# Electron affinity and surface energy of films that contain oxygen

Unnamed-code calculations at the PBEsol level supplied the electron affinity and surface energy of the 10 films that contain oxygen collected here.

\begin{tabular}{lrrrr}
\hline
crystal & crystal structure & film & electron affinity (eV) & surface energy (J/m²) \\
\hline
SrCa4O5(010) & C2/m & 5.1 Å & 1.7 & 1.635 \\
Ca2SnO4(100) & Pbam & 5.7 Å & 3.6 & 1.624 \\
NbVO5(010) & Cm & 5.5 Å & 4.8 & 0.538 \\
TiO2(001) & Pnma & 18.0 Å & 4.0 & 0.796 \\
HfO2(001) & rutile & 9.6 Å & 2.1 & 1.811 \\
Na2GaCoO4(010) & C2/m & 5.9 Å & 3.4 & 1.486 \\
CaO2(010) & C2/c & 7.1 Å & 1.5 & 1.263 \\
Ag2O(111) & Pn-3m & 13.6 Å & 4.7 & 0.596 \\
ScInCu2O4(11-20) & P-3m1 & 8.1 Å & 3.9 & 1.018 \\
SrNiO2(001) & Cmcm & 7.4 Å & 3.2 & 1.032 \\
\hline
\end{tabular}

As a rule, though not without exceptions, the electron affinity is smaller where the surface energy is higher. The rule does not hold for every pair. Ca2SnO4(100) has a higher surface energy than CaO2(010) (1.624 J/m² against 1.263 J/m²), yet a larger electron affinity (3.6 eV against 1.5 eV). With surface energies of 1.635 J/m² and 1.624 J/m², SrCa4O5(010) and Ca2SnO4(100) are almost level in surface energy, but not in electron affinity, where they reach 1.7 eV and 3.6 eV. The 3 crystals that contain calcium have a mean surface energy of 1.507 J/m², against 1.040 J/m² for the rest.